**Calculated volume per atom and density for crystals of space group R-3**

For 12 crystals of space group R-3, the table gives the volume per atom and density as calculated with PET-OMAD-S in UPET 0.3.1. Unlike the other columns, the mean atomic mass is not a calculated result but follows from the formula.

```
crystal	volume per atom (Å³)	density (g/cm³)	mean atomic mass (u)
Pd3PtAs8	17.9	8.592	92.8
LiTaO3	11.1	7.055	47.2
KSbO3	15.5	4.483	41.8
CdPdF6	13.7	5.042	41.6
LiAuF6	12.8	5.173	39.7
Si3Ge	18.3	3.550	39.2
Li2TaNbO6	10.6	6.031	38.4
Li2MoSnO6	10.5	5.133	32.5
MgPdF6	12.3	4.136	30.6
ZnCdC2O6	10.3	4.787	29.8
Li2MoGeO6	9.5	4.865	27.8
Li6TeO6	10.2	3.337	20.4
```

- The volume per atom is largest for Si3Ge and smallest for Li2MoGeO6: 18.3 Å³ against 9.5 Å³.
- Crystals with a higher mean atomic mass mostly have a larger volume per atom as well.
- Compare LiTaO3 and Si3Ge. The mean atomic mass of LiTaO3 is higher, 47.2 u against 39.2 u, but its volume per atom is smaller: 11.1 Å³ against 18.3 Å³.